A table of Debye temperature, elastic constant C13, minimum optical phonon frequency and elastic constant C33 for crystals of space group R-3

For this exercise we took 17 crystals of space group R-3 and calculated their Debye temperature, elastic constant C13, minimum optical phonon frequency and elastic constant C33 with PBE, using the unnamed code. The results are in the table.

```
crystal,elastic Debye temperature (K),C13 (GPa),min. optical phonon at Γ (cm⁻¹),C33 (GPa)
Li2TaPO6,728.2,136.99,110.19,314
Li2TaAsO6,656.0,115.66,66.72,294
Li2NbVO6,743.8,86.51,-352.96,277
MgGeO3,673.5,73.13,188.02,276
Li2TaNbO6,608.2,96.40,-124.09,275
Li2TaSbO6,598.8,99.52,-89.83,274
GaInO3,472.9,104.82,124.45,256
MgTiO3,711.8,80.22,213.56,255
Li2NbSbO6,658.5,97.61,105.28,254
HfNiO3,415.7,97.71,117.30,219
MgSnO3,537.0,72.95,147.61,219
HfCoO3,354.0,97.00,109.60,211
Sc3GaO6,608.3,68.86,158.88,195
Li2NbBiO6,518.7,83.73,112.71,191
La2FeBiO6,318.1,47.89,81.67,144
GaInS3,286.7,44.93,63.25,122
GaInSe3,192.0,36.19,45.03,92
```

Sorting the crystals by minimum optical phonon frequency did not put the Debye temperature in any clear order.

As a reminder for beginners, the negative entries in the phonon table were not real negative frequencies. They marked imaginary frequencies, and these told us that the structure was unstable in this form.